Table of band gap and effective hole mass for crystals of two elements

Calculated data: band gap and effective hole mass of 8 crystals of two elements. Method: mTASK. Program: VASP 6.6.1. Before these calculations, all structures had been relaxed with r2SCAN+D3(BJ). The mean atomic mass is not a calculated result. It follows from the formula.

| crystal | structure | mean atomic mass (u) | band gap (eV) | hole mass (mₑ) |
|---|---|---|---|---|
| Te2C | Pnma | 89 | 1.4 | 0.699 |
| SnO | Pmn2_1 | 67 | 2.4 | 0.700 |
| HgSe | Pnma | 140 | 1.8 | 0.683 |
| CS2 | Pnma | 25 | 4.0 | 1.828 |
| SnF4 | C2/c | 39 | 4.9 | 2.002 |
| HgS | Pnma | 116 | 2.4 | 0.802 |
| CO2 | Pnma | 15 | 9.9 | 4.086 |
| Se2C | Pnma | 57 | 3.1 | 1.337 |

The largest band gap is that of CO2, at 9.9 eV. The smallest band gap is that of Te2C, at 1.4 eV. Band gap and effective hole mass tend to rise together. Where the band gap is larger, the effective hole mass is mostly larger. An example that breaks the trend is HgSe, whose band gap of 1.8 eV is larger than the 1.4 eV of Te2C, but whose effective hole mass of 0.683 mₑ is smaller than the 0.699 mₑ of Te2C.